### Defect formation energy and outward shift of the neighbours of nitrogen vacancies

We calculated the defect formation energy and outward shift of the neighbours of 11 nitrogen vacancies. The method was PET-OMat-S. The program was UPET 0.3.1. The results are collected in the table below.

```
crystal	crystal structure	defect	defect formation energy (eV)	mean outward shift of neighbours (Å)
Hf2CN	P4/mmm	N vacancy, cell of 31 atoms	3.75	0.06
YSc2InN4	Pmm2	N vacancy (site 2 of 4), cell of 31 atoms	1.98	0.00
Si3Ge3N8	P3	N vacancy (site 3 of 8), cell of 27 atoms	4.81	0.01
ScAl3Ga2N6	C2/m	N vacancy (site 2 of 2), cell of 35 atoms	3.23	-0.02
TaNbN	P3m1	N vacancy, cell of 26 atoms	2.51	0.03
Ti3WN4	P-3m1	N vacancy (next to 6 Ti), cell of 31 atoms	3.21	0.03
AlGaAsN	P3m1	N vacancy (next to 1 Al), cell of 35 atoms	2.06	-0.52
Sc2InN3	P-3m1	N vacancy (site 2 of 4), cell of 35 atoms	1.19	0.00
Zn2GeSnN4	Pc	N vacancy (site 4 of 4), cell of 31 atoms	1.63	0.04
SrLiN	P4_2/mmc	N vacancy, cell of 23 atoms	2.10	0.09
Nb3CN2	P-6m2	N vacancy, cell of 23 atoms	3.85	0.02
```

Which crystal has the largest outward shift of the neighbours? The answer is the N vacancy in SrLiN, with 0.09 Å. The smallest outward shift of the neighbours is found for the N vacancy in AlGaAsN, with -0.52 Å. Next, compare the defect formation energy with the outward shift of the neighbours. In this table, the two show no clear relation.